Maximum gap near the Fermi level and defect formation energy of point defects in crystals that contain tellurium

Listed here are 12 point defects in crystals that contain tellurium together with their maximum gap near the Fermi level and defect formation energy, which were obtained from r2SCAN+rVV10 calculations in VASP.

| crystal | crystal structure | defect | max. gap near the Fermi level (eV) | defect formation energy (eV) |
|---|---|---|---|---|
| Ge4SnTe4Se | R3m | Sn-on-Ge antisite (site 1 of 4), cell of 30 atoms | 0.62 | -0.4 |
| ScGe2SbTe5 | P3m1 | Sb vacancy, cell of 35 atoms | 0.63 | 1.1 |
| GeSb4Te7 | P-3m1 | Sb vacancy (site 2 of 2), cell of 35 atoms | 0.43 | 1.4 |
| Ge2BiSbTe5 | R3m | F interstitial, cell of 37 atoms | 0.33 | -2.2 |
| GeBi4Te7 | P-3m1 | Ge-on-Bi antisite (site 1 of 2), cell of 36 atoms | 0.67 | 1.0 |
| GeBi2Te4 | R3m | Te vacancy (next to 3 Bi and 3 Ge), cell of 27 atoms | 0.27 | 1.9 |
| Ge4TeSe2S | Pm | Te vacancy, cell of 31 atoms | 0.70 | 1.8 |
| W2Te2SeS | P3m1 | Te vacancy (site 2 of 2), cell of 23 atoms | 0.29 | 2.0 |
| GeBiSbTe4 | R3m | Bi vacancy, cell of 27 atoms | 0.77 | 2.1 |
| WMoTe2Se2 | P3m1 | Te-on-Se antisite (site 1 of 4), cell of 48 atoms | 0.35 | 0.7 |
| ZrPtTeS3 | P3m1 | Zr vacancy, cell of 23 atoms | 0.57 | 8.8 |
| GeSnTeSe | Pm | Se-on-Ge antisite (next to 1 Se and 2 Te), cell of 32 atoms | 0.22 | 1.1 |

Among these crystals, the Bi vacancy in GeBiSbTe4 has the largest maximum gap near the Fermi level, 0.77 eV, and the Se-on-Ge antisite in GeSnTeSe the smallest maximum gap near the Fermi level, 0.22 eV. No clear relation between the maximum gap near the Fermi level and the defect formation energy is apparent in this table. The defects are neutral, and their energies refer to atoms exchanged with the pure elements.